Collected below are the isotopically pure lattice thermal conductivity at 300 K and minimum direct gap of 17 crystals that contain gallium, obtained from r2SCAN calculations carried out with the unnamed plane-wave code.

<table>
<tr><th>crystal</th><th>structure</th><th>lattice thermal conductivity at 300 K, single isotopes (W/(m K))</th><th>minimum direct gap (eV)</th></tr>
<tr><td>Ga3In2P5</td><td>R3m</td><td>31.5</td><td>1.208</td></tr>
<tr><td>AlGa2In2P5</td><td>R3m</td><td>33.3</td><td>1.314</td></tr>
<tr><td>AlGa2InSb4</td><td>Amm2</td><td>17.4</td><td>0.411</td></tr>
<tr><td>AlGa2InSb4</td><td>P3m1</td><td>16.2</td><td>0.269</td></tr>
<tr><td>Ga3AlAs4</td><td>R3m</td><td>35.6</td><td>1.170</td></tr>
<tr><td>Ga2In4As3P3</td><td>P3m1</td><td>17.4</td><td>0.403</td></tr>
<tr><td>GaAl3As4</td><td>R3m</td><td>47.9</td><td>1.698</td></tr>
<tr><td>GaAgTe2</td><td>I-42d</td><td>2.0</td><td>0.740</td></tr>
<tr><td>GaP</td><td>zinc blende</td><td>114.2</td><td>2.360</td></tr>
<tr><td>GaN</td><td>wurtzite</td><td>317.6</td><td>2.351</td></tr>
<tr><td>AlGa2In2N5</td><td>I-4m2</td><td>83.4</td><td>1.227</td></tr>
<tr><td>GaIn2As3</td><td>I-4m2</td><td>17.1</td><td>0.198</td></tr>
<tr><td>Ga2In3N5</td><td>Imm2</td><td>61.3</td><td>0.454</td></tr>
<tr><td>Ga3B2P5</td><td>R3m</td><td>35.0</td><td>0.939</td></tr>
<tr><td>AlGa2Sb2As</td><td>Imm2</td><td>28.9</td><td>1.010</td></tr>
<tr><td>Al4GaN5</td><td>I-4</td><td>107.3</td><td>4.239</td></tr>
<tr><td>Ga3AlAs4</td><td>P-43m</td><td>35.7</td><td>1.299</td></tr>
</table>

A larger minimum direct gap generally goes along with a higher isotopically pure lattice thermal conductivity at 300 K in this table. Counter to this trend, the minimum direct gap of Ga3In2P5 (1.208 eV) is larger than that of Ga2In3N5 (0.454 eV), and yet the isotopically pure lattice thermal conductivity at 300 K of Ga3In2P5 (31.5 W/(m K)) is lower than that of Ga2In3N5 (61.3 W/(m K)). Consider GaP and GaN. Their minimum direct gap is practically the same, 2.360 eV against 2.351 eV, but their isotopically pure lattice thermal conductivity at 300 K is not, at 114.2 W/(m K) against 317.6 W/(m K).